Films that contain hafnium: mean nearest-neighbour distance and surface energy

For 14 films that contain hafnium, the table gives the mean nearest-neighbour distance and surface energy. These are calculated values, obtained with PET-OMat-S in UPET.

```
crystal          crystal structure    film  mean nearest-neighbour distance (Å)  surface energy (J/m²)
ZrHf(11-20)                WC type   9.6 Å                                 3.07                  1.753
HfTiSi2Ge2(110)               F222  10.7 Å                                 2.59                  1.739
SrHfRu2Ge2(100)             Pmn2_1   8.8 Å                                 2.56                  1.052
HfNi2Si2(100)               I4/mmm   5.6 Å                                 2.34                  2.085
HfC(001)                 rock salt  11.5 Å                                 2.28                  1.725
HfN(001)                 rock salt  11.3 Å                                 2.23                  1.155
Hf6CN5(100)                   C2/m  13.5 Å                                 2.23                  1.028
Hf2TiC3(001)                  Immm  19.1 Å                                 2.21                  3.129
HfTa2C3(001)                I4/mmm  20.2 Å                                 2.21                  1.345
HfNb2CN2(010)                 Imm2   6.6 Å                                 2.17                  1.210
HfTiC(010)                    Cmmm  15.3 Å                                 2.17                  2.082
HfNbCN(11-20)                  R3m   4.8 Å                                 2.14                  2.753
HfTi5N6(100)                  C2/m   6.5 Å                                 2.11                  1.321
HfVN2(11-20)                 P-6m2   8.9 Å                                 2.01                  1.344
```

The surface energy and the mean nearest-neighbour distance do not appear to be related in any clear way here. Take ZrHf(11-20) and HfC(001): their surface energies (1.753 J/m² and 1.725 J/m²) are close, while their mean nearest-neighbour distances (3.07 Å and 2.28 Å) are clearly apart.